# Table of ionisation energy and electron affinity for films that contain aluminium

Recorded below are the ionisation energy and electron affinity of 7 films that contain aluminium. Every value was calculated with PBE using SIESTA. The structures used here come from an earlier relaxation carried out with PBEsol.

| crystal | crystal structure | film | ionisation energy (eV) | electron affinity (eV) |
|---|---|---|---|---|
| Na3AlP2(001) | Ibam | 6.7 Å | 3.7 | 2.7 |
| AlFeF5(100) | Immm | 7.2 Å | 4.5 | 4.4 |
| Al2Ga2InSb5(11-20) | R3m | 6.6 Å | 4.6 | 4.5 |
| AlGa2Sb2P(11-20) | P3m1 | 6.3 Å | 4.8 | 4.7 |
| AlGaSbP(11-20) | R3m | 6.2 Å | 4.9 | 4.8 |
| AlAs(10-10) | wurtzite | 6.9 Å | 5.3 | 3.7 |
| Al2O3(0001) | – | 11 Å, Al at the surface | 6.6 | 1.6 |

No crystal in the table exceeds AlGaSbP(11-20) in electron affinity (4.8 eV), and none falls below Al2O3(0001) (1.6 eV). No clear relation between the ionisation energy and the electron affinity appears in this table. A mean electron affinity of 4.7 eV is found for the 3 crystals that contain gallium, and of 3.1 eV for the rest.